Films that contain mercury: mean nearest-neighbour distance, ionisation energy and band gap

So what we're looking at is mean nearest-neighbour distance, ionisation energy and band gap for 11 films that contain mercury, all calculated with r2SCAN in VASP 6.6.1.

| crystal | crystal structure | film | mean nearest-neighbour distance (Å) | ionisation energy (eV) | band gap (eV) |
|---|---|---|---|---|---|
| Cd4HgS5(11-20) | R3m | 8.3 Å | 2.4863 | 6.13 | 1.8 |
| Hg3TeSe2(110) | – | 7 Å, Se at the surface | 2.7067 | 5.60 | 0.7 |
| ZnHgSe2(11-20) | P3m1 | 8.3 Å | 2.4630 | 5.90 | 1.6 |
| CdHgSeS(11-20) | P3m1 | 8.5 Å | 2.5300 | 6.03 | 1.5 |
| CdHgTeS(11-20) | P3m1 | 8.7 Å | 2.5731 | 5.76 | 1.4 |
| HgTe(110) | zinc blende | 9.2 Å | 2.7714 | 5.14 | 1.0 |
| HgCdTe2(11-20) | R3m | 4.7 Å | 2.7627 | 5.41 | 1.9 |
| CdHg4S5(100) | Imm2 | 8.3 Å | 2.4872 | 5.88 | 1.2 |
| HgSe(110) | zinc blende | 8.7 Å | 2.5998 | 5.54 | 0.8 |
| MgCdHgTe3(010) | Imm2 | 4.6 Å | 2.7508 | 5.61 | 1.9 |
| Cd5HgS6(010) | Cm | 18.9 Å | 2.5178 | 6.09 | 1.5 |

For mean nearest-neighbour distance, the two ends are HgTe(110) at 2.7714 Å and ZnHgSe2(11-20) at 2.4630 Å. A crystal with a larger mean nearest-neighbour distance here usually has a lower ionisation energy, though it isn't a strict rule. If you compare CdHgSeS(11-20) with CdHg4S5(100), it goes against the trend. CdHgSeS(11-20) has the larger mean nearest-neighbour distance (2.5300 Å against 2.4872 Å), and still its ionisation energy (6.03 eV) is higher than that of CdHg4S5(100) (5.88 eV).